# Crystals that contain copper and their elastic constant C44 and minimum optical phonon frequency

For 10 crystals that contain copper, elastic constant C44 and minimum optical phonon frequency were calculated with SIESTA 5.4.2 at the PBE level, and the results are collected below.

| crystal | structure | C44 (GPa) | min. optical phonon at Γ (cm⁻¹) |
|---|---|---|---|
| FeCu2H6 | Fm-3m | 10.5 | −566.6 |
| Cu4Br3Cl | Pm-3m | 8.3 | −63.4 |
| GaCuO2 | P6_3/mmc | 23.2 | 47.9 |
| ZnCuSe2 | R3m | 13.0 | 49.5 |
| NiCu2AuSn4 | P3m1 | 55.2 | 61.0 |
| HfCuN2 | P3m1 | 36.8 | 83.0 |
| CuSnP2 | I-42d | 27.9 | 86.7 |
| InCuO2 | R-3m | 12.9 | 115.3 |
| NbCu | WC type | 52.5 | 115.5 |
| ZrAl2Cu | P4/nmm | 56.9 | 126.1 |

In general, the minimum optical phonon frequency is higher where the elastic constant C44 is higher, with some exceptions. The trend does not hold for NiCu2AuSn4 and InCuO2. Although NiCu2AuSn4 has the higher elastic constant C44 (55.2 GPa against 12.9 GPa), its minimum optical phonon frequency is lower: 61.0 cm⁻¹ against 115.3 cm⁻¹. Ranked by elastic constant C44, ZrAl2Cu stands at the top with 56.9 GPa and Cu4Br3Cl at the bottom with 8.3 GPa. Where the phonon table shows a negative frequency, the frequency is in fact imaginary. This indicates that the structure is not stable in its present form.